Crystals of space group I4/mmm: density, bulk modulus and elastic constant C11

Here we collect the density, bulk modulus and elastic constant C11 of 12 crystals of space group I4/mmm. The values come from calculations with WC, run in SIESTA 5.4.2.

\begin{tabular}{lrrr}
\hline
crystal & density (g/cm³) & bulk modulus (GPa) & C11 (GPa) \\
\hline
Na & 1.0 & 9 & 11.7 \\
BaLi2Se2 & 4.5 & 42 & 91.6 \\
In & 7.3 & 43 & 43.1 \\
BaAg2Se2 & 7.0 & 58 & 96.9 \\
BaCu2Se2 & 6.6 & 64 & 115.7 \\
Mg3Sn2As2O2 & 5.0 & 67 & 135.9 \\
BaAu2Se2 & 9.5 & 68 & 99.2 \\
Sr2TiO4 & 5.1 & 140 & 271.2 \\
Y2AuO4 & 7.8 & 150 & 364.5 \\
Ti2N2O & 3.3 & 179 & 218.0 \\
NbSi2 & 5.7 & 179 & 262.7 \\
WSi2 & 9.9 & 225 & 431.8 \\
\hline
\end{tabular}

The elastic constant C11 and the bulk modulus tend to rise together. A higher elastic constant C11 usually goes with a higher bulk modulus. Sr2TiO4 and Ti2N2O go against this trend. Sr2TiO4 has the higher elastic constant C11 of the two, 271.2 GPa against 218.0 GPa. Yet its bulk modulus is lower: 140 GPa against 179 GPa.